The table below gives the net spin moments per atom of 13 crystals that contain ruthenium, as calculated with PBEsol in VASP. The crystal structures had previously been relaxed with PBE, and these calculations were made on the relaxed structures. The values of mean atomic mass are taken from the formula of each crystal and were not calculated.

| crystal | net moment per atom (μB) | mean atomic mass (u) |
|---|---|---|
| Ru4GePb (P-6) | 0.06 | 114 |
| Zr2VRu3Si3 (Amm2) | 0.11 | 69 |
| FeRuBi2O6 (R3) | 0.39 | 67 |
| TiRuPb2O6 (I4/m) | 0.20 | 66 |
| TiRuPb2O6 (P4/mmm) | 0.07 | 66 |
| SrRu2PbO6 (Pmn2_1) | 0.33 | 59 |
| MnCo2RuSi2 (P-3m1) | 0.83 | 55 |
| SrRuO3 (I4/mcm) | 0.36 | 47 |
| K4IrRuO6 (C2) | 0.12 | 45 |
| NbRuO4 (Cmmm) | 0.16 | 43 |
| Y2AlRuO6 (Fm-3m) | 0.00 | 40 |
| Na4IrRuO6 (C2) | 0.25 | 40 |
| TiRuO4 (P2_1/c) | 0.09 | 35 |

For the crystals listed, knowledge of the net spin moment per atom gives little indication of the mean atomic mass. At the upper end of the range in net spin moment per atom stands MnCo2RuSi2, with 0.83 μB. At the lower end stands Y2AlRuO6, with 0.00 μB.